**Computed band gaps in crystals of three elements**

Below are 19 crystals of three elements. Their band gaps come from HSE06 calculations run in VASP. Structural relaxation was done first, with PBE, and the calculations here were run on the resulting structures. The column for mean atomic mass is taken from the formula alone.

| crystal | structure | band gap (eV) | mean atomic mass (u) |
|---|---|---|---|
| Ti3AlN | Pm-3m | 0.00 | 36.9 |
| SrPbO3 | cubic perovskite | 0.00 | 68.6 |
| Ge2Sb2Te5 | Cm | 0.00 | 114.1 |
| MgSc2C2 | P-6m2 | 0.67 | 27.6 |
| HgPbTe2 | P3m1 | 0.78 | 165.7 |
| Y4P2Se3 | P-43m | 0.86 | 72.7 |
| Al2BAs3 | P3m1 | 1.03 | 48.3 |
| GaBP2 | P-4m2 | 1.11 | 35.6 |
| SnAs2S4 | Pnma | 1.26 | 56.7 |
| Ga5As4P | I-4m2 | 1.27 | 67.9 |
| AgPS3 | C2/m | 2.33 | 47.0 |
| CsInCl2 | Cmcm | 2.68 | 79.7 |
| TaAlO4 | Cmmm | 3.36 | 45.3 |
| KTaO3 | R3m | 3.47 | 53.6 |
| HfTiO4 | Pc | 4.41 | 48.4 |
| BaLi2I4 | P-42m | 4.68 | 94.1 |
| NdClO | Cmme | 4.70 | 65.2 |
| ZrTiO4 | I4_1/a | 4.79 | 33.8 |
| LaYO3 | P3m1 | 5.56 | 55.2 |

Knowing the mean atomic mass of a crystal in this set says little about its band gap. The mean atomic mass is almost equal for Al2BAs3 (48.3 u) and HfTiO4 (48.4 u), but the band gap is 1.03 eV for the first and 4.41 eV for the second.